Exercise: substitution energy, distance to the site's neighbours and change in volume per atom across lead-doped crystals

Here 13 lead-doped crystals are compared by their substitution energy, distance to the site's neighbours and change in volume per atom, each value calculated with PBE+D3(BJ) as implemented in VASP.

| crystal | crystal structure | defect | substitution energy (eV) | mean distance to neighbours (Å) | change in volume (%) |
|---|---|---|---|---|---|
| Sb4Te5Se | R-3m | Pb-doped, cell of 30 atoms | −0.2 | 3.1032 | 0.24 |
| BiSbSe3 | R3m | Pb-doped, cell of 35 atoms | −0.1 | 3.0348 | 0.34 |
| TaBiSe4 | P-6m2 | Pb-doped, −1.5% biaxial strain in the (0001) plane, cell of 24 atoms | 0.2 | 2.9134 | 0.60 |
| Bi3Se4 | R-3m | Pb-doped, cell of 28 atoms | −0.8 | 3.0397 | 0.24 |
| In2BiSbTe6 | Cm | Pb-doped, cell of 30 atoms | 0.3 | 3.1493 | 0.33 |
| InTe | P6_3/mmc | Pb-doped, cell of 32 atoms | 0.9 | 3.0043 | 0.63 |
| Al2Cu2Bi2S3Cl8 | P6_3/m | Pb-doped, cell of 34 atoms | −0.3 | 2.9078 | 0.43 |
| Bi5SbSe6 | P3m1 | Pb-doped, cell of 36 atoms | −0.3 | 3.0514 | −0.18 |
| Bi2Sb2Te3Se3 | R3m | Pb-doped, cell of 30 atoms | 0.1 | 3.0372 | −0.51 |
| Bi2BrClO2 | Imma | Pb-doped, cell of 24 atoms | 1.4 | 2.4190 | 0.76 |
| Bi3SbTe6 | Cm | Pb-doped, cell of 30 atoms | 0.2 | 3.1978 | −0.35 |
| LiHO | P4/nmm | Pb-doped, −1% biaxial strain in the (001) plane, cell of 24 atoms | 6.3 | 2.3356 | 6.48 |
| GaInSe2 | P3m1 | Pb-doped, cell of 32 atoms | 1.3 | 2.8450 | 2.48 |

As a rule, though not without exceptions, a larger change in volume per atom goes with a smaller distance to the site's neighbours in this table. Pb-doped In2BiSbTe6 runs against this trend. Its change in volume per atom is larger than that of Pb-doped Bi2Sb2Te3Se3 (0.33 % against −0.51 %), yet its distance to the site's neighbours is larger (3.1493 Å against 3.0372 Å). We find a further exception in Pb-doped InTe and Pb-doped Al2Cu2Bi2S3Cl8. Although Pb-doped InTe has the larger change in volume per atom of the two, 0.63 % compared with 0.43 %, its distance to the site's neighbours (3.0043 Å) is larger than that of Pb-doped Al2Cu2Bi2S3Cl8 (2.9078 Å). Splitting the table helps. For the 9 crystals that contain bismuth, the mean change in volume per atom is 0.18 %, and for the remaining ones it is 2.46 %.

The defects are neutral, and their energies are for atoms exchanged with the pure elements.